Here are Young's modulus and elastic constant C11 for 14 crystals of space group P4mm that contain antimony. Every value was calculated with PET-OMat-S, using UPET.

| crystal | Young's modulus (GPa) | C11 (GPa) |
|---|---|---|
| Cu2Ru2SbAs | 89.5 | 191.7 |
| Sr2SnSbP2 | 56.3 | 68.0 |
| Co3Cu3Sb2 | 132.9 | 186.1 |
| Cs2Mg2BiSb | 26.3 | 38.8 |
| Na2Al2SiSb | 35.7 | 50.4 |
| Fe2Cu2SbAs | 101.0 | 142.8 |
| Ba2Pd4Sb3P | 56.7 | 108.0 |
| Rb2Mg2BiSb | 29.5 | 42.8 |
| SrHfSb2Te2 | 57.3 | 72.8 |
| Ca2Hg2SbAs | 32.0 | 50.4 |
| Ru4SbP | 159.7 | 281.3 |
| Zn2Ni2SbAs | 67.3 | 126.4 |
| Mn2Cu2SbAs | 125.3 | 150.9 |
| K2Mg2BiSb | 31.7 | 46.7 |

For Cs2Mg2BiSb the elastic constant C11 is 38.8 GPa, the lowest in the set, whereas Ru4SbP reaches 281.3 GPa, the highest. Mostly, the crystals with a higher Young's modulus also show a higher elastic constant C11. An exception shows up with Mn2Cu2SbAs, whose Young's modulus of 125.3 GPa is higher than that of Cu2Ru2SbAs (89.5 GPa). Its elastic constant C11, 150.9 GPa, is nonetheless lower than the 191.7 GPa of Cu2Ru2SbAs. Each heavier member of the group gives a smaller value of elastic constant C11: K2Mg2BiSb 46.7 GPa, Rb2Mg2BiSb 42.8 GPa, Cs2Mg2BiSb 38.8 GPa.